The calculations used LDA as implemented in SIESTA. They were carried out for 7 crystals that contain iridium. The table gives the resulting maximum atomic spin moment, density of states near the Fermi level and degree of spin polarisation near the Fermi level. Each crystal structure was first relaxed with PBEsol. The present values were calculated afterwards. The mean atomic mass depends only on the formula. It is not an output of the calculations.

| crystal | structure | max. spin moment of an atom (μB) | DOS within 0.2 eV of the Fermi level (states/eV per atom) | mean atomic mass (u) | degree of spin polarisation (%) |
|---|---|---|---|---|---|
| Fe3NiPt3Ir | P2/m | 2.9 | 0.82 | 125.5 | 24.9 |
| NiIr | P-3m1 | 0.0 | 1.57 | 125.5 | 3.5 |
| Co2Ir | P-3m1 | 1.6 | 1.00 | 103.4 | 14.9 |
| Co3Ir | Cmmm | 1.5 | 1.51 | 92.3 | 14.1 |
| Fe2Ni2Ir | R-3m | 2.2 | 1.16 | 84.3 | 15.5 |
| MnAlNiIr | Pmmm | 3.4 | 0.51 | 83.2 | 0.6 |
| Co5Ir | Cmmm | 1.3 | 1.63 | 81.1 | 9.5 |

The maximum atomic spin moment ranges from 0.0 μB for NiIr to 3.4 μB for MnAlNiIr. Crystals with a larger maximum atomic spin moment mostly have a lower density of states near the Fermi level. Fe2Ni2Ir and Co2Ir go against this tendency. Fe2Ni2Ir has the larger maximum atomic spin moment, 2.2 μB against 1.6 μB. Yet its density of states near the Fermi level is higher, 1.16 states/eV per atom against 1.00 states/eV per atom.